Here we collect the density of states near the Fermi level and maximum atomic spin moment of 10 sheets that contain vanadium. The values come from calculations with LDA, run in VASP. A separate relaxation with PBE+D3(BJ) gave the crystal structures used here.

| crystal | form | DOS within 0.2 eV of the Fermi level (states/eV per atom) | max. spin moment of an atom (μB) |
|---|---|---|---|
| VAlTe2Se2 | 2 layers | 0.530 | 0.63 |
| VS2 | 4 layers | 0.896 | 0.36 |
| TiVS4 | 2 layers | 0.597 | 0.00 |
| VSe2 | 4 layers | 0.770 | 0.00 |
| HfVSe4 | single layer | 0.565 | 0.93 |
| ZrVAs2Cl2 | 2 layers | 0.667 | 0.71 |
| VTe2 | 3 layers | 0.853 | 0.00 |
| VCl3 | 2 layers | 0.978 | 1.81 |
| VSeS | 4 layers | 0.777 | 0.60 |
| VPBr | single layer | 0.847 | 0.93 |

In this table, the density of states near the Fermi level of VCl3 is the highest, at 0.978 states/eV per atom. That of VAlTe2Se2 is the lowest, at 0.530 states/eV per atom. There is no clear trend between the density of states near the Fermi level and the maximum atomic spin moment among these crystals. With 0.853 states/eV per atom and 0.847 states/eV per atom, VTe2 and VPBr hardly differ in density of states near the Fermi level. In maximum atomic spin moment they clearly do, with 0.00 μB and 0.93 μB. Among these crystals, 4 contain selenium. Their mean density of states near the Fermi level is 0.660 states/eV per atom. For the rest it is 0.806 states/eV per atom.